The table lists net spin moments per atom for 10 crystals that contain strontium, calculated with PW91 in GPAW 26.7.0. The crystal structures come from an earlier relaxation with PBEsol. The formula alone fixes the mean atomic mass, so no calculation enters that column.

| crystal | structure | mean atomic mass (u) | net moment per atom (μB) |
|---|---|---|---|
| Sr2Fe2S2OF2 | I4/mmm | 45 | 0.750 |
| SrZrFe2O6 | R32 | 39 | 0.589 |
| SrCaTaFeO6 | F-43m | 46 | 0.467 |
| Sr2MnS4 | I4/mmm | 51 | 0.459 |
| BaSrRu2O6 | Imm2 | 52 | 0.360 |
| Sr2HfMnO6 | P4/mmm | 50 | 0.300 |
| Sr3FeN3 | P6_3/m | 52 | 0.298 |
| Sr2VFeO6 | P4/mmm | 38 | 0.295 |
| SrCaNbFeO6 | F-43m | 37 | 0.100 |
| SrCaHfIrO6 | I-4 | 59 | 0.090 |

The table shows no consistent connection between mean atomic mass and net spin moment per atom. The mean net spin moment per atom is 0.219 μB for the 3 crystals that contain calcium and 0.436 μB for all others.